# Computed elastic constant C13 and lattice parameter a of crystals of space group P3m1 that contain nitrogen

The following elastic constant C13 and lattice parameter a of 9 crystals of space group P3m1 that contain nitrogen were calculated with UPET at the PET-OMAD-S level.

| crystal | C13 (GPa) | a (Å) |
|---|---|---|
| Ga3AsPN | 50 | 3.68 |
| Al2InP2N | 54 | 3.75 |
| Ga3In2AsN6 | 85 | 3.39 |
| GaInN2 | 89 | 3.36 |
| YGa3In2N6 | 92 | 3.40 |
| Ti8V2C3N3 | 102 | 2.96 |
| Zr3Hf2VN6 | 142 | 3.08 |
| ZrTa3Nb4N8 | 183 | 2.97 |
| Hf2TiNb3N6 | 214 | 3.11 |

The lattice parameter a ranges from 2.96 Å for Ti8V2C3N3 to 3.75 Å for Al2InP2N. The lattice parameter a tends to run against the elastic constant C13: a higher elastic constant C13 usually comes with a smaller lattice parameter a. The tendency does not hold for Hf2TiNb3N6 and Ti8V2C3N3. With a higher elastic constant C13 (214 GPa against 102 GPa), Hf2TiNb3N6 still has a larger lattice parameter a (3.11 Å against 2.96 Å).